Below are the minimum optical phonon frequency and Young's modulus of 13 crystals of space group P2/m that contain oxygen. The calculations used MACE-MPA-0+D3(BJ) as implemented in MACE.

```
crystal,min. optical phonon at Γ (cm⁻¹),Young's modulus (GPa)
HfSi2GeO8,134.7,390
Si2GeSnO8,154.5,368
ZrSi2GeO8,150.5,364
HfGeSn2O8,92.8,249
Mg4TiSnO8,-88.8,225
BaSrP4O12,83.9,194
GaInCu2O4,77.6,122
ScInCu2O4,68.1,99
BaSrBi4O12,37.4,72
AgAsH4O4,-271.5,40
AgSbH4O4,-162.7,39
TlCu7O4,36.6,32
LiCu7O4,51.5,27
```

Of all entries, HfSi2GeO8 has the highest Young's modulus (390 GPa) and LiCu7O4 the lowest Young's modulus (27 GPa). The Young's modulus and the minimum optical phonon frequency tend to rise together: a higher Young's modulus usually comes with a higher minimum optical phonon frequency. The tendency does not hold for Mg4TiSnO8 and ScInCu2O4. Although Mg4TiSnO8 has a higher Young's modulus (225 GPa against 99 GPa), its minimum optical phonon frequency of -88.8 cm⁻¹ is lower than the 68.1 cm⁻¹ of ScInCu2O4. Likewise, the minimum optical phonon frequency of AgAsH4O4 is lower than that of LiCu7O4 (-271.5 cm⁻¹ against 51.5 cm⁻¹), even though AgAsH4O4 has the higher Young's modulus, 40 GPa against 27 GPa. The mean Young's modulus is 374 GPa among the 3 crystals that contain silicon and 110 GPa among the rest.

Negative values in the phonon table mark imaginary frequencies. Such a frequency shows that the structure, as given, is not stable. Calculations of this kind do not show whether all of these crystals can be made. Some of them exist only on paper.